Results for crystals that contain boron: minimum direct gaps

The following table holds results for 9 crystals that contain boron, namely their minimum direct gaps. These were computed with PBE in GPAW with local orbitals. The crystal structures used here were relaxed beforehand with PBEsol. The mean atomic mass in the table is not a result of the calculations. It follows directly from the chemical formula.

| crystal | minimum direct gap (eV) | mean atomic mass (u) |
|---|---|---|
| GaBP2 (P-4m2) | 0.8 | 35.62 |
| BP (wurtzite) | 2.8 | 20.89 |
| BP (zinc blende) | 3.5 | 20.89 |
| GaInBP3 (P3m1) | 0.3 | 48.05 |
| Al2BAs3 (Imm2) | 1.0 | 48.26 |
| VBS4 (I-4) | 0.6 | 31.67 |
| AlGaBP3 (P3m1) | 1.2 | 33.41 |
| KBe2BO3F2 (R32) | 6.3 | 17.10 |
| B4Sb3P (Cm) | 0.7 | 54.94 |

The largest minimum direct gap in the table belongs to KBe2BO3F2 (6.3 eV), and the smallest to GaInBP3 (0.3 eV). The mean atomic mass mostly runs against the minimum direct gap, so that a larger minimum direct gap tends to come with a lower mean atomic mass.

One exception is Al2BAs3 compared with VBS4: its minimum direct gap is larger, 1.0 eV against 0.6 eV, but its mean atomic mass of 48.26 u is higher than the 31.67 u of VBS4. Taken together, the 3 crystals in the table that contain gallium have a mean minimum direct gap of 0.8 eV. For the other crystals, the mean is 2.5 eV.